Crystals of four elements: density and volume per atom

The data cover 11 crystals of four elements. Their density and volume per atom were computed in VASP at the PBEsol level. Unlike the other columns, the mean atomic mass is fixed by the formula.

| crystal | density (g/cm³) | mean atomic mass (u) | volume per atom (Å³) |
|---|---|---|---|
| HfTaW2N4 (Pmm2) | 15.436 | 97.9 | 10.53 |
| Zr2Nb2MoN5 (R3m) | 8.177 | 53.4 | 10.85 |
| ZnCd2CuO4 (Amm2) | 6.604 | 52.2 | 13.13 |
| ZrHfCd2O6 (P4/mmm) | 7.251 | 59.1 | 13.52 |
| Sr2CrAuO4 (P4/mmm) | 7.132 | 61.0 | 14.21 |
| HfTiW2Si8 (Amm2) | 7.887 | 68.2 | 14.37 |
| Ti3TaZn2Si2 (Fmm2) | 7.279 | 63.9 | 14.59 |
| LaScCO (R3m) | 5.877 | 53.0 | 14.97 |
| HfAg2PbO4 (P-3m1) | 8.702 | 83.2 | 15.87 |
| AuPdSn6Bi2 (P2) | 9.436 | 143.4 | 25.23 |
| Al5GaSb4P2 (Cm) | 4.015 | 62.8 | 25.98 |

Among these crystals, the density is highest for HfTaW2N4 (15.436 g/cm³). It is lowest for Al5GaSb4P2 (4.015 g/cm³). The density and the mean atomic mass tend to rise together. Where the density is higher, the mean atomic mass is mostly higher too. Zr2Nb2MoN5 and Al5GaSb4P2 form an exception. The density of Zr2Nb2MoN5 is 8.177 g/cm³, against 4.015 g/cm³ for Al5GaSb4P2. The mean atomic mass of Zr2Nb2MoN5 is 53.4 u, which is lower than the 62.8 u of Al5GaSb4P2. The less dense crystal is Al5GaSb4P2, although its atoms are heavier than those of Zr2Nb2MoN5. The reason is the volume per atom. It is 25.98 Å³ for Al5GaSb4P2 and 10.85 Å³ for Zr2Nb2MoN5.